Computed volume per atom and band gap of crystals of space group P4_2/nmc

Here 9 crystals of space group P4_2/nmc are listed with volume per atom and band gap. These values were calculated in the unnamed code with r2SCAN. The column of mean atomic mass needs no calculation. The formula fixes it.

| crystal | volume per atom (Å³) | mean atomic mass (u) | band gap (eV) |
|---|---|---|---|
| HfS2 | 20.462 | 80.87 | 1.05 |
| TiS2 | 18.301 | 37.33 | 0.23 |
| Zn3Sb2 | 24.709 | 87.93 | 0.00 |
| HfSe2 | 23.769 | 112.14 | 0.50 |
| Nb4O5 | 11.858 | 50.18 | 0.00 |
| TiO2 | 9.838 | 26.62 | 2.94 |
| ZrSe2 | 24.138 | 83.06 | 0.76 |
| ZrS2 | 20.807 | 51.78 | 1.14 |
| Zn3P2 | 18.279 | 51.62 | 0.68 |

The band gap does not follow the mean atomic mass in any clear way here. Along TiS2 0.23 eV, ZrS2 1.14 eV, HfS2 1.05 eV, one element moves down its group. The band gap goes up at some steps and down at others.